## Point defects in crystals that contain gallium compared by defect formation energy, outward shift of the neighbours and maximum shift of a host atom

This table holds defect formation energy, outward shift of the neighbours and maximum shift of a host atom for 13 point defects in crystals that contain gallium. The values come from PBEsol calculations run in VASP.

```
crystal,crystal structure,defect,defect formation energy (eV),mean outward shift of neighbours (Å),max. shift of a host atom (Å)
Al3GaAs2P2,Pm,"As vacancy (next to 4 Al), cell of 31 atoms",3.812,-0.3,0.472
Al2Ga3InP6,R3,"Al vacancy (site 1 of 2), cell of 23 atoms",4.696,-0.2,0.246
Al3GaP4,Cm,"P vacancy (site 2 of 4), cell of 31 atoms",3.662,-0.2,0.330
GaInN2,P3m1,"Ga-on-In antisite, cell of 36 atoms",-1.365,-0.2,0.165
Al4GaP5,Imm2,"Al vacancy (site 1 of 2), cell of 29 atoms",5.098,-0.1,0.184
Al3Ga2Sb2As3,R3m,"Al-on-Sb antisite (next to 4 Ga), cell of 30 atoms",1.427,-0.1,0.153
GaInO3,R3c,"Ga-on-In antisite, cell of 40 atoms",-0.505,-0.1,0.162
ScGaN2,P3m1,"N vacancy (next to 3 Ga and 1 Sc), cell of 35 atoms",3.249,0.0,0.148
GaIn3As3P,Pmm2,"As-on-In antisite (site 1 of 3), cell of 32 atoms",1.725,0.0,0.024
MgGaInO4,R3m,"O vacancy (next to 3 In and 1 Mg), cell of 27 atoms",4.576,0.0,0.074
Ga2InN3,I-4m2,"In vacancy, cell of 29 atoms",5.803,0.1,0.109
Ga2In3As5,R3m,"In-on-As antisite (site 5 of 5), cell of 30 atoms",1.815,0.1,0.118
Ga2In2AsP3,R3m,"In-on-Ga antisite (next to 1 As and 3 P), cell of 32 atoms",0.228,0.1,0.163
```

The largest maximum shift of a host atom in the table belongs to the As vacancy in Al3GaAs2P2, at 0.472 Å. At the other end is the As-on-In antisite in GaIn3As3P, with 0.024 Å. Crystals with a larger outward shift of the neighbours mostly have a smaller maximum shift of a host atom. The In-on-As antisite in Ga2In3As5 and the As-on-In antisite in GaIn3As3P go against this. The outward shift of the neighbours is 0.1 Å for the In-on-As antisite in Ga2In3As5 and 0.0 Å for the As-on-In antisite in GaIn3As3P, while the maximum shift of a host atom is 0.118 Å for the In-on-As antisite in Ga2In3As5 and 0.024 Å for the As-on-In antisite in GaIn3As3P, so the In-on-As antisite in Ga2In3As5 has the larger maximum shift of a host atom despite its larger outward shift of the neighbours. For the 5 crystals that contain aluminium, the mean maximum shift of a host atom is 0.277 Å. For all other crystals it is 0.120 Å. Here the defects carry no charge, and their energies refer to exchange of atoms with the pure elements.